Computed density and volume per atom across crystals of space group I-4m2 that contain bismuth

For 16 crystals of space group I-4m2 that contain bismuth, we calculated density and volume per atom with PBE, using Quantum ESPRESSO 7.5. The results are given in the following table. The mean atomic mass requires no calculation of the crystal. It is obtained from the formula alone.

| crystal | density (g/cm³) | volume per atom (Å³) | mean atomic mass (u) |
|---|---|---|---|
| SnBi | 8.595 | 31.7 | 163.8 |
| CaFeCoBi2 | 8.269 | 23.0 | 114.6 |
| Sr2InCdBi4 | 8.006 | 32.1 | 154.8 |
| Sr2GaCdBi4 | 7.930 | 31.2 | 149.2 |
| Sr2AlCdBi4 | 7.563 | 31.6 | 143.8 |
| PbBi2Te4 | 7.258 | 37.1 | 162.2 |
| GeBi2Te4 | 6.957 | 34.1 | 143.0 |
| SnBi2Te4 | 6.903 | 36.0 | 149.6 |
| Ga2InBi3 | 6.846 | 35.6 | 146.9 |
| TaSi2BiO8 | 6.725 | 11.8 | 47.8 |
| NbBiO4 | 6.294 | 16.1 | 61.0 |
| GeBiSbSe4 | 6.185 | 27.6 | 102.8 |
| Ga3BiAs2 | 5.864 | 26.8 | 94.7 |
| NbSi2BiO8 | 5.668 | 11.9 | 40.5 |
| Ga3BiP2 | 5.399 | 24.6 | 80.0 |
| GeBiSbS4 | 5.165 | 24.4 | 75.9 |

When the crystals are compared pairwise, the one with the higher mean atomic mass mostly has the higher density too. An exception is found in SnBi2Te4 and CaFeCoBi2. The mean atomic mass is 149.6 u for SnBi2Te4 and 114.6 u for CaFeCoBi2, so SnBi2Te4 has the higher mean atomic mass, while its density, 6.903 g/cm³, is lower than that of CaFeCoBi2, 8.269 g/cm³. Although the atoms of SnBi2Te4 are heavier than those of CaFeCoBi2, SnBi2Te4 is the less dense of the two. This follows from the volume per atom, which is 36.0 Å³ for SnBi2Te4 and 23.0 Å³ for CaFeCoBi2. Since density is mean atomic mass over volume per atom, the larger volume outweighs the heavier atoms. The series Sr2AlCdBi4 7.563 g/cm³, Sr2GaCdBi4 7.930 g/cm³, Sr2InCdBi4 8.006 g/cm³ replaces one element by the next one down the same group, and the density increases with every step.